Selenium-doped crystals: gap between filled and empty levels, change in volume per atom and distance to the site's neighbours

The table below lists the gap between filled and empty levels, change in volume per atom and distance to the site's neighbours of 18 selenium-doped crystals, as calculated with PBE+D3(BJ) in VASP 6.6.1.

| crystal | crystal structure | defect | gap between filled and empty levels (eV) | change in volume (%) | mean distance to neighbours (Å) |
|---|---|---|---|---|---|
| CdHgBr4 | P-4m2 | Se-doped, +0.75% biaxial strain in the (001) plane, cell of 24 atoms | 0.24 | -1.2 | 2.562 |
| HfO2 | CdI2 type | Se-doped, cell of 27 atoms | 3.34 | 12.1 | 2.652 |
| SnS2 | P6_3mc | Se-doped, cell of 24 atoms | 0.99 | 1.0 | 2.689 |
| ZrTiI2N2 | Pmm2 | Se-doped, cell of 24 atoms | 0.00 | -1.3 | 2.721 |
| Sb2Te2S | R3m | Se-doped, cell of 35 atoms | 0.53 | 0.6 | 2.849 |
| HgS | P3_221 | Se-doped, cell of 24 atoms | 1.15 | 0.8 | 2.523 |
| Bi4Te3S3 | R3m | Se-doped, cell of 30 atoms | 0.31 | 0.6 | 3.046 |
| GaP | zinc blende | Se-doped, cell of 32 atoms | 0.00 | 1.3 | 2.530 |
| AgIO4 | I-42m | Se-doped, cell of 24 atoms | 0.00 | -3.1 | 1.688 |
| SbSBr | Pnma | Se-doped, cell of 24 atoms | 1.56 | 1.1 | 2.727 |
| ZrSiTe | P4/nmm | Se-doped, cell of 48 atoms | 0.03 | -0.8 | 2.757 |
| Bi2Sb4Te9 | P-1 | Se-doped, cell of 30 atoms | 0.05 | -0.9 | 2.867 |
| YIO | P4/nmm | Se-doped, cell of 24 atoms | 0.00 | -1.2 | 3.710 |
| ZrPCl | P3m1 | Se-doped, +0.8% biaxial strain in the (0001) plane, cell of 27 atoms | 0.00 | -1.3 | 2.724 |
| CuI | P3m1 | Se-doped, cell of 36 atoms | 0.00 | -1.2 | 2.392 |
| NbCl4 | C2/m | Se-doped, cell of 30 atoms | 0.19 | 1.0 | 2.495 |
| BiSb2Te3 | P3m1 | Se-doped, cell of 36 atoms | 0.17 | -0.8 | 2.843 |
| HfCl4 | P2/c | Se-doped, cell of 30 atoms | 0.83 | 0.2 | 2.712 |

The change in volume per atom and the gap between filled and empty levels rise together in most cases, though not in every pair of crystals. Se-doped GaP departs from this tendency. Its change in volume per atom is larger than that of Se-doped CdHgBr4 (1.3 % against -1.2 %), yet its gap between filled and empty levels is smaller (0.00 eV against 0.24 eV).